Density and mean nearest-neighbour distance of crystals of space group P-4m2

Calculated data: density and mean nearest-neighbour distance of 10 crystals of space group P-4m2. Method: PBE. Program: Quantum ESPRESSO. Mean atomic mass does not depend on the calculations. The formula fixes it. The calculations say nothing about whether all these crystals can be made. Several are hypothetical.

```
crystal      density (g/cm³)  mean atomic mass (u)  mean nearest-neighbour distance (Å)
LiTlSnSb2               5.35                   115                               2.9959
LiTlSnAs2               5.32                    96                               2.8035
LiTlSnP2                4.74                    78                               2.7055
La2FeRuSi2              6.49                    82                               2.6169
Ti2Pt2SiGe              9.30                    98                               2.5616
V2Co2SiSn               6.87                    61                               2.4123
YVSe2O2                 4.46                    55                               2.2402
NaCuMoN2                4.75                    42                               2.1601
Cr3Ga2Fe3C2             7.22                    49                               2.0611
Ti3VO8                  3.90                    27                               1.9333
```

There is a tendency here. Crystals with a larger mean nearest-neighbour distance usually have a higher mean atomic mass. An example that breaks the trend is LiTlSnP2, whose mean nearest-neighbour distance of 2.7055 Å is larger than the 2.5616 Å of Ti2Pt2SiGe, but whose mean atomic mass of 78 u is lower than the 98 u of Ti2Pt2SiGe. For LiTlSnP2 2.7055 Å, LiTlSnAs2 2.8035 Å, LiTlSnSb2 2.9959 Å, only one element differs, going down its group. Each step raises the mean nearest-neighbour distance.